**Density of states near the Fermi level, volume per atom and formation energy of crystals that contain silver, calculated values**

The following table holds 10 crystals that contain silver together with their density of states near the Fermi level, volume per atom and formation energy, all calculated by me with PBEsol in VASP.

| crystal | structure | DOS within 0.2 eV of the Fermi level (states/eV per atom) | volume per atom (Å³) | formation energy (eV/atom) |
|---|---|---|---|---|
| Ag3P | Pmm2 | 0.30 | 16.310 | 0.185 |
| NiCu2Ag | Pmm2 | 0.54 | 12.493 | 0.141 |
| CuAg4AuSn4 | Pm | 0.32 | 20.667 | 0.032 |
| AgAu2 | P-3m1 | 0.27 | 16.847 | −0.035 |
| Al6CoAg | P-6m2 | 0.52 | 15.589 | −0.060 |
| AgAuPd2Ge2 | P3m1 | 0.44 | 16.017 | −0.152 |
| In2NiAgPd | P3m1 | 0.52 | 17.712 | −0.223 |
| Li4InAgGe2 | R-3m | 0.32 | 15.576 | −0.264 |
| Al4CuAgPt2 | Cmmm | 0.26 | 14.365 | −0.551 |
| K2AgPdF6 | Fm-3m | 0.36 | 15.691 | −1.883 |

Among these crystals, the density of states near the Fermi level of NiCu2Ag is highest, at 0.54 states/eV per atom, while that of Al4CuAgPt2 is lowest, at 0.26 states/eV per atom. I looked for a connection between the density of states near the Fermi level and the volume per atom but see none that is clear.